Crystals of two elements: calculated minimum direct gaps

Using r2SCAN as implemented in VASP 6.6.1, we computed the minimum direct gaps of 20 crystals of two elements. The table below summarizes these values. Before these calculations, the structures had been relaxed with HSE06+D3. The mean atomic mass listed here is fixed by the formula and is therefore not an outcome of the calculations.

| crystal | structure | mean atomic mass (u) | minimum direct gap (eV) |
|---|---|---|---|
| CF4 | C2/c | 18 | 10.373 |
| CO2 | P4_2/mnm | 15 | 7.595 |
| CO2 | Pnma | 15 | 7.324 |
| CO2 | Pbcn | 15 | 7.239 |
| N2O | Pnma | 15 | 6.538 |
| SO2 | Aea2 | 21 | 3.828 |
| SiS2 | P2_1/c | 31 | 3.817 |
| CS2 | Pbcn | 25 | 3.410 |
| Se2C | Pbcn | 57 | 2.552 |
| WS2 | R3m | 83 | 2.061 |
| SnS2 | P6_3mc | 61 | 1.994 |
| WS2 | P6_3/mmc | 83 | 1.988 |
| HgO | Pnma | 108 | 1.977 |
| Al2Se5 | C2/m | 64 | 1.800 |
| AsSe2 | C2 | 78 | 1.638 |
| MoSe2 | P6_3/mmc | 85 | 1.603 |
| GaSe | R3m | 74 | 1.493 |
| InSe | R3m | 97 | 0.879 |
| As2Se3 | C2/m | 77 | 0.806 |
| Bi2Te3 | R-3m | 160 | 0.650 |

Crystals with a larger minimum direct gap tend to have a lower mean atomic mass. An exception is HgO: its minimum direct gap is larger than that of As2Se3 (1.977 eV against 0.806 eV), yet its mean atomic mass is higher (108 u against 77 u). Of the entries, 6 crystals contain carbon, and their mean minimum direct gap is 6.415 eV, whereas the remaining crystals average 2.219 eV.